A comparison of mean nearest-neighbour distance, density of states near the Fermi level, work function and surface energy for films with (100) faces that contain molybdenum

This table gives calculated values of the mean nearest-neighbour distance, density of states near the Fermi level, work function and surface energy for 6 films with (100) faces that contain molybdenum, with every calculation done in GPAW at the LDA level.

```
crystal        crystal structure    film  mean nearest-neighbour distance (Å)  DOS within 0.2 eV of the Fermi level (states/eV per atom)  work function (eV)  surface energy (J/m²)
TiMo(100)                   Cmmm  10.9 Å                               2.5625                                                        1.3               3.955                   2.87
Nb2W3Mo2(100)               C2/m   9.9 Å                               2.6535                                                        0.8               4.134                   3.53
WMo(100)                    Cmmm  10.9 Å                               2.6397                                                        0.9               4.343                   4.09
NbMoAs2(100)                Imm2   6.7 Å                               2.5000                                                        0.9               4.568                   2.29
WMoSi4(100)                 C2/m   7.8 Å                               2.5136                                                        0.5               4.601                   2.70
MoSiGe(100)               Pmn2_1   8.4 Å                               2.4939                                                        0.3               4.880                   2.36
```

Of all the crystals in the table, TiMo(100) has the highest density of states near the Fermi level at 1.3 states/eV per atom, while MoSiGe(100) has the lowest density of states near the Fermi level at 0.3 states/eV per atom. Crystals with a higher density of states near the Fermi level tend to have a smaller work function, although this is a general tendency and not a strict rule. An example that breaks the trend is NbMoAs2(100), whose density of states near the Fermi level of 0.9 states/eV per atom is higher than the 0.8 states/eV per atom of Nb2W3Mo2(100), but whose work function of 4.568 eV is larger than the 4.134 eV of Nb2W3Mo2(100).